**A data brief on crystals of space group P2_1: maximum atomic spin moments**

The maximum atomic spin moments shown for the following 15 crystals of space group P2_1 were obtained by calculation, with r2SCAN as the method and VASP 6.6.1 as the code. Before these calculations, all structures were relaxed with PBE+U. The mean atomic mass comes from the formula of each crystal rather than from the calculations.

| crystal | max. spin moment of an atom (μB) | mean atomic mass (u) |
|---|---|---|
| VTl2CuO4 | 0.00 | 73.41 |
| SrNi2S3O9 | 1.71 | 29.68 |
| Ba2NiPdF9 | 1.74 | 46.98 |
| Ni4Bi2O9 | 1.78 | 53.11 |
| YCrF7 | 1.98 | 30.43 |
| NaScCrO4 | 2.12 | 26.28 |
| Ca2Mn2SiO7 | 3.66 | 27.51 |
| SrLaMn3O7 | 3.67 | 41.94 |
| Ba2CrFeF9 | 3.68 | 42.58 |
| MnWBi3O9 | 3.72 | 72.12 |
| MnCuOF3 | 3.80 | 31.91 |
| Sr2Al3FeO8 | 4.02 | 31.43 |
| MnCuP2O7 | 4.50 | 26.58 |
| Ba2MnAlF9 | 4.59 | 40.58 |
| Ba2MnInF9 | 4.60 | 47.34 |

No clear trend links the mean atomic mass to the maximum atomic spin moment in the data shown. Of all entries, VTl2CuO4 shows the smallest maximum atomic spin moment, 0.00 μB, while Ba2MnInF9 shows the largest, 4.60 μB. A similar mean atomic mass does not mean a similar maximum atomic spin moment. For Ba2NiPdF9 and Ba2MnInF9, the mean atomic mass is 46.98 u and 47.34 u, while the maximum atomic spin moment is 1.74 μB and 4.60 μB.